Here we look at 10 crystals of space group I-42d. Their volume per atom and lattice parameter c were calculated with PBEsol+D3(BJ), using GPAW 26.7.0, and are given in the table.

```
crystal  volume per atom (Å³)  c (Å)
ZnSnAs2                 24.24  11.62
AlAgSe2                 23.37  10.90
MgSiP2                  20.18   9.90
GaAlP2                  20.09  10.88
MgSiAs2                 22.68  10.43
AgGaS2                  20.63  10.45
ZnSnP2                  21.65  11.18
GaAgSe2                 23.70  11.00
InAlN2                  12.50   9.16
MgGeP2                  21.42  10.43
```

Looking at the volume per atom, the two ends are ZnSnAs2 (24.24 Å³) and InAlN2 (12.50 Å³). Most of the time, the crystals whose lattice parameter c is larger are also the ones whose volume per atom is larger. One case that goes against this is GaAlP2 compared with MgSiAs2. With a lattice parameter c of 10.88 Å against 10.43 Å, GaAlP2 has the larger lattice parameter c, but its volume per atom of 20.09 Å³ is smaller than the 22.68 Å³ of MgSiAs2. ZnSnP2 and AlAgSe2 also break the pattern: ZnSnP2 has the larger lattice parameter c (11.18 Å against 10.90 Å), yet its volume per atom of 21.65 Å³ is smaller than the 23.37 Å³ of AlAgSe2. For the 3 crystals in the table that contain aluminium, the mean volume per atom comes to 18.65 Å³. For all the others it is 22.07 Å³.